The values in this table are Poisson's ratio and density for 11 crystals that contain boron, calculated in CP2K at the optB88-vdW level. Unlike the other columns, the mean atomic mass does not depend on the calculations. It is given by the formula.

| crystal | structure | Poisson's ratio | density (g/cm³) | mean atomic mass (u) |
|---|---|---|---|---|
| BP | P6_3/mmc | 0.2281 | 2.1 | 20.9 |
| BP | wurtzite | 0.1164 | 2.9 | 20.9 |
| BP | zinc blende | 0.1162 | 2.9 | 20.9 |
| Al3BAs2P2 | P3m1 | 0.2452 | 3.2 | 37.9 |
| SrB6 | Pm-3m | 0.1976 | 3.5 | 21.8 |
| GaBP2 | P-4m2 | 0.1974 | 3.7 | 35.6 |
| TiB | rock salt | 0.2965 | 4.2 | 29.3 |
| BaB6 | Pm-3m | 0.1532 | 4.3 | 28.9 |
| LaB6 | Pm-3m | 0.2041 | 4.7 | 29.1 |
| InBSb2 | R3m | 0.3031 | 5.6 | 92.3 |
| HfB | rock salt | 0.2760 | 11.1 | 94.7 |

In most cases, a crystal whose Poisson's ratio is higher also has a mean atomic mass that is higher. BP (P6_3/mmc) goes against this. Its Poisson's ratio is higher than that of GaBP2 (0.2281 against 0.1974), yet its mean atomic mass is lower (20.9 u against 35.6 u). A similar case is TiB against Al3BAs2P2. The Poisson's ratio of TiB is higher (0.2965 versus 0.2452), but its mean atomic mass of 29.3 u is lower than the 37.9 u of Al3BAs2P2.